Crystals that contain silver with their calculated formation energy and density of states near the Fermi level

This table gives calculated formation energy and density of states near the Fermi level for 12 crystals that contain silver. The method is PBEsol, and the calculations were done in GPAW 26.7.0. No calculation lies behind the mean atomic mass. It follows directly from the formula.

| crystal | formation energy (eV/atom) | DOS within 0.2 eV of the Fermi level (states/eV per atom) | mean atomic mass (u) |
|---|---|---|---|
| NiAgAu2Sn4 (P2/m) | -0.19 | 0.364 | 129.42 |
| Ag6SeC (P-6m2) | 0.68 | 0.286 | 92.28 |
| CdAg (CsCl type) | -0.08 | 0.249 | 110.14 |
| NiCuAg4Sn2 (Pm) | 0.01 | 0.362 | 98.89 |
| Ag3Sb (Cu3Au type) | 0.02 | 0.272 | 111.34 |
| AgAu2Bi (F-43m) | 0.10 | 0.398 | 177.70 |
| In4AgAu3 (R3) | -0.17 | 0.277 | 144.76 |
| NiCu4AgSn2 (Pm) | -0.02 | 0.384 | 82.27 |
| ZnGaAgPt (F-43m) | -0.17 | 0.321 | 109.51 |
| CuAg2Pd3Sn2 (Pmm2) | -0.27 | 0.384 | 104.50 |
| Al4Ag (P-6m2) | 0.00 | 0.367 | 43.16 |
| NiAg2Sn (Pmm2) | 0.02 | 0.484 | 98.29 |

At one end of the formation energy column stands Ag6SeC with 0.68 eV/atom. At the other end stands CuAg2Pd3Sn2 with -0.27 eV/atom. The mean atomic mass does not follow the formation energy in any consistent way here.